For 20 crystals of space group Pm, we calculated band gap, effective electron mass, density and volume per atom with PBE as implemented in VASP 6.6.1, and the results are collected below.

| crystal | band gap (eV) | electron mass (mₑ) | density (g/cm³) | volume per atom (Å³) |
|---|---|---|---|---|
| CsRbP2H4O8 | 5.05 | 0.500 | 2.90 | 14.735 |
| SrCaHf2O4F4 | 4.56 | 1.775 | 6.63 | 13.030 |
| Sr2CaMgC4O12 | 4.47 | 1.773 | 3.28 | 12.150 |
| BaCa7Zn4S12 | 2.31 | 0.532 | 3.30 | 22.298 |
| Mg2ZnCdS4 | 2.19 | 0.221 | 3.19 | 23.047 |
| Nb3Al2GaN8 | 1.73 | 1.061 | 4.37 | 13.974 |
| Mg3Zn5Se7S | 1.60 | 0.135 | 4.20 | 24.345 |
| Mg2ZnCdTe4 | 1.39 | 0.130 | 4.55 | 33.637 |
| YScInN3 | 1.22 | 0.468 | 6.12 | 13.150 |
| Mg4Zn4Te7Se | 1.10 | 0.145 | 4.43 | 31.154 |
| MgZnCd2Se4 | 1.00 | 0.103 | 4.76 | 27.499 |
| SiGe2Sn3N8 | 0.83 | 0.192 | 5.36 | 14.200 |
| Y4Sc2InBN8 | 0.79 | 0.405 | 5.00 | 14.171 |
| Al2In4AsP5 | 0.79 | 0.085 | 4.14 | 24.841 |
| ZnCdSn2O4 | 0.70 | 0.516 | 5.90 | 16.865 |
| MgZnCd8Se10 | 0.64 | 0.069 | 5.11 | 28.878 |
| Al5GaSb4AsP | 0.46 | 0.117 | 4.05 | 27.278 |
| Al2GaBAs4 | 0.42 | 0.166 | 4.29 | 21.000 |
| Na2BiH2I | 0.37 | 0.145 | 4.24 | 25.074 |
| ZnCd3TeSe2S | 0.34 | 0.064 | 5.23 | 28.603 |

The volume per atom and the effective electron mass tend to move in opposite directions: where the volume per atom is larger, the effective electron mass is mostly smaller. Look at Mg4Zn4Te7Se and Al2In4AsP5 to see that the rule is not strict: Mg4Zn4Te7Se has a larger volume per atom (31.154 Å³ against 24.841 Å³), but a larger effective electron mass (0.145 mₑ against 0.085 mₑ). Compare SrCaHf2O4F4 and YScInN3: almost equal in volume per atom (13.030 Å³ against 13.150 Å³), but well apart in effective electron mass (1.775 mₑ against 0.468 mₑ).

Keep in mind that volumes from PBE tend to be slightly larger than measured ones, which makes the densities slightly too low.